# Survey of crystals of space group C2/c that contain oxygen: band gap and effective electron mass

Calculations with GLLB-SC in GPAW give the band gap and effective electron mass of the 6 crystals of space group C2/c that contain oxygen listed below. Before these calculations, all structures were relaxed with a different method, r2SCAN.

| crystal | band gap (eV) | electron mass (mₑ) |
|---|---|---|
| SnO2 | 3.4 | 0.3 |
| GeO2 | 6.7 | 0.5 |
| Si2SnO6 | 6.2 | 0.5 |
| Si2GeO6 | 6.5 | 0.6 |
| SiO2 | 10.1 | 0.6 |
| CO2 | 10.8 | 1.1 |

In general, the band gap is larger where the effective electron mass is larger, though not in every case. The tendency does not hold for Si2GeO6 and GeO2. The effective electron mass of Si2GeO6 is larger (0.6 mₑ against 0.5 mₑ), but its band gap is smaller (6.5 eV against 6.7 eV). Of all entries, CO2 shows the largest band gap and SnO2 the smallest band gap. The band gap drops step by step along CO2 10.8 eV, SiO2 10.1 eV, GeO2 6.7 eV, SnO2 3.4 eV, where a single element moves down its group.